This table contains 16 crystals of three elements with their Young's modulus, density, maximum zone-centre phonon frequency without LO shift and Poisson's ratio, calculated with MACE-MPA-0+D3(BJ) in MACE.

| crystal | structure | Young's modulus (GPa) | density (g/cm³) | max. phonon at Γ, no LO shift (cm⁻¹) | Poisson's ratio |
|---|---|---|---|---|---|
| Ga3In5Te8 | P3m1 | 33 | 5.7 | 232 | 0.2378 |
| Ca3ZnO4 | Pm-3m | 192 | 4.0 | 417 | 0.2416 |
| Hf2SeS3 | Cm | 64 | 6.6 | 323 | 0.2417 |
| Hf4SeS7 | P3m1 | 64 | 6.4 | 329 | 0.2513 |
| Bi2I3Br3 | Cm | 11 | 5.4 | 160 | 0.2517 |
| HfSn4S10 | C2/m | 63 | 4.9 | 332 | 0.2567 |
| GeSn2Se6 | P-31m | 38 | 5.9 | 209 | 0.2614 |
| GaInSe2 | P-3m1 | 47 | 5.2 | 260 | 0.2689 |
| PbGeO3 | Cmcm | 154 | 8.7 | 610 | 0.2738 |
| Lu3NbO7 | Cmmm | 235 | 8.6 | 777 | 0.2740 |
| HfGeO4 | Cmmm | 269 | 7.9 | 781 | 0.2782 |
| Lu3NbO7 | Pnma | 193 | 8.7 | 894 | 0.2826 |
| VGaO4 | Cmmm | 222 | 5.1 | 757 | 0.3054 |
| YInO3 | R32 | 149 | 6.0 | 571 | 0.3343 |
| Ti3VO8 | Cm | 147 | 3.7 | 810 | 0.3496 |
| Zn5TeC2 | P-62m | 54 | 5.9 | 617 | 0.3512 |

- The data show a general tendency for maximum zone-centre phonon frequency without LO shift to increase as Young's modulus increases.
- Ca3ZnO4 departs from the tendency relative to Ti3VO8: Young's modulus 192 GPa against 147 GPa, maximum zone-centre phonon frequency without LO shift 417 cm⁻¹ against 810 cm⁻¹. Its maximum zone-centre phonon frequency without LO shift is thus lower although its Young's modulus is higher.
- A further exception is Hf2SeS3, which has the higher Young's modulus (64 GPa against 54 GPa for Zn5TeC2), yet its maximum zone-centre phonon frequency without LO shift is lower than that of Zn5TeC2 (323 cm⁻¹ against 617 cm⁻¹).
- Crystals that contain oxygen (8 entries) have a mean maximum zone-centre phonon frequency without LO shift of 702 cm⁻¹, the others one of 308 cm⁻¹.
- Young's modulus is almost equal for Ca3ZnO4 (192 GPa) and Lu3NbO7 (Pnma) (193 GPa), whereas maximum zone-centre phonon frequency without LO shift is 417 cm⁻¹ and 894 cm⁻¹ respectively.